The table gives calculated values for 10 crystals that contain sulfur. It shows the density and minimum direct gap. We used PBEsol+D3(BJ) in SIESTA 5.4.2 for all of them.

```
crystal        structure  density (g/cm³)  minimum direct gap (eV)
Li2S        antifluorite            1.740                    4.439
MgS          zinc blende            2.096                    3.540
SiS2               I-42d            2.537                    2.387
KBiS2               R-3m            5.008                    1.726
Zn3Cd2S5             R3m            4.561                    1.584
SrAgSF            P4/nmm            5.865                    1.440
Zn4CdSe3S2         I-4m2            5.085                    1.422
MgHgS2               R3m            5.049                    0.933
Cd2SeS              P3m1            5.392                    0.744
CdHg2S3               Cm            6.971                    0.167
```

The minimum direct gap and the density tend to move in opposite directions. A crystal with a larger minimum direct gap usually has a lower density. An exception is SrAgSF. Its minimum direct gap is larger than that of MgHgS2, at 1.440 eV against 0.933 eV. Its density is higher, though, at 5.865 g/cm³ against 5.049 g/cm³. CdHg2S3 has the highest density in the table, at 6.971 g/cm³. Li2S has the lowest density, at 1.740 g/cm³. We split the table into two groups. The 4 crystals that contain cadmium have a mean density of 5.502 g/cm³. The others average 3.716 g/cm³.